Debye temperature and lattice parameter a across crystals of space group Imm2 that contain phosphorus

The table below lists the Debye temperature and lattice parameter a of 9 crystals of space group Imm2 that contain phosphorus, all calculated with GFN1-xTB in tblite.

| crystal | elastic Debye temperature (K) | a (Å) |
|---|---|---|
| In3AsP2 | 232 | 4.24 |
| Ga2In3P5 | 311 | 4.10 |
| Ga2InP3 | 342 | 4.04 |
| Al2InP3 | 373 | 4.04 |
| Ga3AsP2 | 338 | 4.02 |
| Al5As4P | 346 | 3.94 |
| Al5As3P2 | 377 | 3.93 |
| Al3AsP2 | 424 | 3.93 |
| Al7As2P3N2 | 415 | 3.80 |

The Debye temperature ranges from 232 K for In3AsP2 up to 424 K for Al3AsP2. There is a general tendency for the Debye temperature to be lower when the lattice parameter a is larger, but it is a tendency, not a strict rule. For Al2InP3 and Ga3AsP2, the lattice parameter a is 4.04 Å and 4.02 Å, and the Debye temperature is 373 K and 338 K. Here the crystal with the larger lattice parameter a has the higher Debye temperature, against the tendency. A clean example is Al3AsP2 424 K, Ga3AsP2 338 K, In3AsP2 232 K: one element runs down its group and the Debye temperature decreases steadily. The mean Debye temperature is 387 K for the 5 crystals that contain aluminium and 306 K for all the others.